**Volume per atom and degree of spin polarisation near the Fermi level in a set of crystals of three elements**

For 11 crystals of three elements, the volume per atom and degree of spin polarisation near the Fermi level were calculated with PBEsol using VASP 6.6.1. The results are collected in the following table.

```
crystal,volume per atom (Å³),degree of spin polarisation (%)
Ta2FeRu (P4/mmm),14.7,38.43
MnReS4 (P2/m),14.5,15.27
Gd2TiN3 (Immm),12.8,28.55
FeNi2Pt (Imma),12.0,59.75
VPbO4 (Cmmm),12.0,37.13
BiFeO3 (R3m),11.7,58.54
SrTi3O6 (P4/mmm),11.4,72.29
Co5Si3Ge2 (P2/m),11.1,13.20
MnFe2Ni5 (Cmmm),10.8,15.93
TiWO4 (P-4m2),9.7,32.21
CrMoN2 (P-6m2),9.0,38.20
```

The volume per atom ranges from 9.0 Å³ for CrMoN2 to 14.7 Å³ for Ta2FeRu. For the crystals considered here, the degree of spin polarisation near the Fermi level and the volume per atom vary largely independently of each other.